Effective hole mass and band gap computed for crystals that contain sodium

Calculations with PBEsol in FLEUR gave the effective hole mass and band gap of the 7 crystals that contain sodium listed here. The geometries used here came from an earlier relaxation with PBE.

```
crystal            hole mass (mₑ)  band gap (eV)
NaLuO2 (R-3m)               0.936            3.5
NaNbS2 (P6_3/mmc)           0.648            0.6
NaInTe2 (I4/mcm)            0.491            0.6
NaCl (CsCl type)            1.280            3.8
NaCuTe (P4/nmm)             0.215            0.5
NaF (CsCl type)             2.652            5.5
NaAgTe (P4/nmm)             0.147            0.3
```

Crystals with a larger band gap tended to have a larger effective hole mass as well. The band gap ranged from 0.3 eV for NaAgTe to 5.5 eV for NaF.

As is usual with PBEsol, the calculated band gaps were expected to be smaller than measured values.